## Table of density of states near the Fermi level and substitution energy for tin-doped crystals that contain arsenic

The following 6 tin-doped crystals that contain arsenic were calculated with r2SCAN. The program was GPAW. The table shows their density of states near the Fermi level and substitution energy.

| crystal | crystal structure | defect | DOS within 0.4 eV of the Fermi level (states/eV per atom) | substitution energy (eV) |
|---|---|---|---|---|
| Cu3AsS4 | P-43m | Sn-doped, cell of 32 atoms | 0.37 | -1.338 |
| SrPd2As2 | I4/mmm | Sn-doped, cell of 25 atoms | 0.42 | 0.245 |
| PdAs2 | Pa-3 | Sn-doped, cell of 24 atoms | 0.28 | 0.568 |
| BaCu2As2 | I4/mmm | Sn-doped, cell of 25 atoms | 0.40 | 0.678 |
| NbMoAs2 | P-3m1 | Sn-doped, cell of 32 atoms | 0.47 | 1.547 |
| ZrCuSiAs | P4/nmm | Sn-doped, cell of 32 atoms | 0.20 | 1.663 |

Of all entries, Sn-doped NbMoAs2 has the highest density of states near the Fermi level (0.47 states/eV per atom). At the other end stands Sn-doped ZrCuSiAs, with 0.20 states/eV per atom. Here the substitution energy does not follow the density of states near the Fermi level in any clear way. The defects are neutral. Their energies refer to atoms exchanged with the pure elements.